For 14 point defects in crystals that contain gallium, the table gives change in volume per atom and distance to the site's neighbours as calculated with r2SCAN in GPAW 26.7.0.

| crystal | crystal structure | defect | change in volume (%) | mean distance to neighbours (Å) |
|---|---|---|---|---|
| SrGaAg2 | R-3m | 25% Ca | -2.0 | 3.4882 |
| ZrGa2 | Cmmm | 25% Hf | -0.5 | 2.9366 |
| KGa3 | F222 | Pb-doped, cell of 24 atoms | 4.0 | 2.9223 |
| GaIn2Sb2As | P3m1 | Te-doped, cell of 24 atoms | 1.3 | 2.8594 |
| Ta4GaSe8 | F-43m | 25% Nb | 0.4 | 2.7738 |
| Ga3In2As5 | R3m | Pb-doped, cell of 30 atoms | 1.9 | 2.7243 |
| AlGa5As5P | P3m1 | 20% Te | 6.0 | 2.7060 |
| Ga2Cu | P4/mmm | 12.5% Si | -0.6 | 2.6400 |
| GaB5As6 | Pmm2 | Pb-doped, cell of 24 atoms | 7.9 | 2.6111 |
| Li2GaRh | F-43m | Ir-doped, cell of 32 atoms | 0.0 | 2.5773 |
| GaCuSe2 | I-42d | 25% Pt | 1.5 | 2.4666 |
| Ga5InAsP5 | P3m1 | 20% Ti | 1.3 | 2.4604 |
| GaInTe2 | I4/mcm | 25% S | -4.9 | 2.3051 |
| Ga2AsN | P3m1 | 16.7% O | 1.5 | 2.1123 |

SrGaAg2 with 25% Ca shows the largest distance to the site's neighbours here (3.4882 Å), Ga2AsN with 16.7% O the smallest (2.1123 Å). The change in volume per atom does not follow the distance to the site's neighbours in any clear way across these crystals. Ga2Cu with 12.5% Si and Pb-doped GaB5As6 have nearly the same distance to the site's neighbours, 2.6400 Å and 2.6111 Å, yet clearly different values of change in volume per atom: -0.6 % and 7.9 %.